Using GPAW 26.7.0 with GLLB-SC, I calculated the minimum direct gaps of 12 crystals that contain sodium, and these are the values. I used structures that had been relaxed beforehand with PBEsol. The mean atomic mass is taken from the formula and is not an output of the calculations.

| crystal | structure | minimum direct gap (eV) | mean atomic mass (u) |
|---|---|---|---|
| NaLi2H3 | P-3m1 | 7.7 | 6.6 |
| NaCNO | R3m | 8.4 | 16.3 |
| Na3CuO2 | Ibam | 3.5 | 27.4 |
| NaCl | rock salt | 9.5 | 29.2 |
| NaNbO3 | Amm2 | 5.1 | 32.8 |
| Na2CdCl4 | Pbam | 6.5 | 42.9 |
| NaTaO3 | R-3 | 7.6 | 50.4 |
| NaScHf2O6 | Pmm2 | 6.4 | 52.1 |
| NaTaN2 | R-3m | 3.3 | 58.0 |
| NaAuO2 | Cmcm | 3.1 | 63.0 |
| KNaTe | Pnma | 4.6 | 63.2 |
| CsNaPb2Br6 | P4/mmm | 2.8 | 105.0 |

NaCl has the largest minimum direct gap in the table (9.5 eV), and CsNaPb2Br6 has the smallest minimum direct gap (2.8 eV). Most crystals with a higher mean atomic mass have a smaller minimum direct gap. This does not hold for NaTaO3 and Na3CuO2. With 50.4 u against 27.4 u, NaTaO3 has the higher mean atomic mass, yet its minimum direct gap is larger: 7.6 eV against 3.5 eV. I find a further exception in NaLi2H3 and NaCl. For NaLi2H3 I get a mean atomic mass of 6.6 u and a minimum direct gap of 7.7 eV, whereas NaCl, with the higher mean atomic mass of 29.2 u, has a minimum direct gap of 9.5 eV, which is larger.